VASP calculations at the LAK level provide the density, formation energy, volume per atom and density of states near the Fermi level listed here for 9 crystals of space group R-3m.

| crystal | density (g/cm³) | formation energy (eV/atom) | volume per atom (Å³) | DOS within 0.2 eV of the Fermi level (states/eV per atom) |
|---|---|---|---|---|
| Sc2AsS | 4.139 | -1.7399 | 19.75 | 0.39 |
| Zr2Hf2CN3 | 9.986 | -1.6487 | 12.34 | 0.29 |
| Sc2AsSe | 4.770 | -1.5857 | 21.22 | 0.43 |
| Zr5C2N3 | 6.778 | -1.5421 | 12.79 | 0.24 |
| Ta2Nb3N5 | 10.696 | -0.9701 | 11.03 | 0.45 |
| In2Pd3 | 9.713 | -0.3901 | 18.77 | 0.39 |
| Li3In2 | 4.219 | -0.3399 | 19.72 | 0.20 |
| TiVGe2 | 6.013 | -0.1125 | 16.85 | 0.77 |
| GeSb2S4 | 4.264 | -0.0141 | 24.72 | 0.39 |

The largest volume per atom in the table belongs to GeSb2S4 (24.72 Å³), the smallest to Ta2Nb3N5 (11.03 Å³). Crystals with a larger volume per atom mostly have a lower density. Not every pair follows this. For Sc2AsSe, the volume per atom is larger than for Li3In2 (21.22 Å³ against 19.72 Å³), but the density is higher (4.770 g/cm³ against 4.219 g/cm³). Density is the mean atomic mass divided by the volume per atom. For Sc2AsSe, the mean atomic mass of 61.0 u against 50.1 u for Li3In2 more than makes up for its larger volume per atom, which is why Sc2AsSe is the denser crystal. A further exception is GeSb2S4: its volume per atom of 24.72 Å³ is larger than the 19.75 Å³ of Sc2AsS, yet its density, 4.264 g/cm³, is higher than that of Sc2AsS (4.139 g/cm³). Comparing GeSb2S4 and Sc2AsS, the larger volume per atom of GeSb2S4 would lower its density, but its atoms are heavier on average (63.5 u against 49.2 u). As density is the mean atomic mass over the volume per atom, this makes GeSb2S4 the denser of the two. Volume per atom averages 12.05 Å³ among the 3 crystals that contain nitrogen and 20.17 Å³ among the others.